For 8 crystals that contain indium, the mean nearest-neighbour distance, density and formation energy were calculated with HSE06 using VASP, and the results are given below.

| crystal | structure | mean nearest-neighbour distance (Å) | density (g/cm³) | formation energy (eV/atom) |
|---|---|---|---|---|
| Ga3InAs4 | Pm-3m | 2.72 | 6.5 | -0.026 |
| GaInSb2 | P3m1 | 2.71 | 5.6 | -0.203 |
| In3AuP2Te2 | P-4m2 | 2.63 | 6.1 | -0.303 |
| LiInCd2Se4 | I-42m | 2.59 | 5.0 | -0.886 |
| GaInCd4Ag2Se8 | Amm2 | 2.56 | 5.5 | -0.660 |
| In6TeSe2S12 | I4/m | 2.50 | 4.2 | -0.376 |
| GaInN2 | R-3m | 2.19 | 8.1 | 0.121 |
| AlIn2Si3C3N3 | P31m | 1.88 | 4.9 | -0.375 |

The highest formation energy in the table belongs to GaInN2 (0.121 eV/atom), the lowest to LiInCd2Se4 (-0.886 eV/atom). Crystals with a higher formation energy mostly have a higher density as well, though not without exception. Compare In6TeSe2S12 and LiInCd2Se4: the formation energy is -0.376 eV/atom for In6TeSe2S12 and -0.886 eV/atom for LiInCd2Se4, yet the density of In6TeSe2S12, 4.2 g/cm³, is lower than that of LiInCd2Se4, 5.0 g/cm³. For the 3 crystals that contain selenium, the mean formation energy comes to -0.641 eV/atom. The remaining crystals average -0.157 eV/atom.